## Calculated values of mean nearest-neighbour distance, formation energy and density of states near the Fermi level for crystals of four elements

This table collects our PBE results for the mean nearest-neighbour distance, formation energy and density of states near the Fermi level of 11 crystals of four elements. We run all calculations in VASP 6.6.1.

| crystal | structure | mean nearest-neighbour distance (Å) | formation energy (eV/atom) | DOS within 0.2 eV of the Fermi level (states/eV per atom) |
|---|---|---|---|---|
| Rb2CdSnBr6 | P4/mmm | 3.03 | -1.276 | 0.0 |
| ZnIn2PbO6 | P-6m2 | 2.10 | -1.163 | 0.2 |
| CdCuPb2O4 | P4/mmm | 2.13 | -0.756 | 0.1 |
| ZrMoCN | R3m | 2.22 | -0.742 | 0.4 |
| YNi2P2C | I4/mmm | 2.04 | -0.610 | 0.5 |
| Pd4Pt2SiGe2 | Pm | 2.50 | -0.541 | 0.2 |
| TaNb2WB4 | R3m | 2.28 | -0.534 | 0.3 |
| Zr2TiNbSi4 | Pmmm | 2.64 | -0.482 | 0.5 |
| BaNiCuSb2 | I-4m2 | 2.81 | -0.472 | 0.4 |
| TiCoNiAg | P4mm | 2.55 | -0.139 | 0.4 |
| MnFe3Co2Pd2 | P4mm | 2.54 | -0.049 | 0.6 |

In most cases, a higher formation energy goes with a higher density of states near the Fermi level. BaNiCuSb2 and YNi2P2C go against this tendency. The formation energy of BaNiCuSb2 is higher (-0.472 eV/atom against -0.610 eV/atom), yet its density of states near the Fermi level is lower (0.4 states/eV per atom against 0.5 states/eV per atom). The tendency fails for Pd4Pt2SiGe2 and ZrMoCN too. Here Pd4Pt2SiGe2 reaches the higher formation energy (-0.541 eV/atom against -0.742 eV/atom), and yet the density of states near the Fermi level of Pd4Pt2SiGe2 is lower than that of ZrMoCN, at 0.2 states/eV per atom compared with 0.4 states/eV per atom. We find nearly the same formation energy for CdCuPb2O4 and ZrMoCN, -0.756 eV/atom and -0.742 eV/atom, while their values of density of states near the Fermi level, 0.1 states/eV per atom and 0.4 states/eV per atom, differ clearly. The formation energy ranges from -1.276 eV/atom for Rb2CdSnBr6 to -0.049 eV/atom for MnFe3Co2Pd2.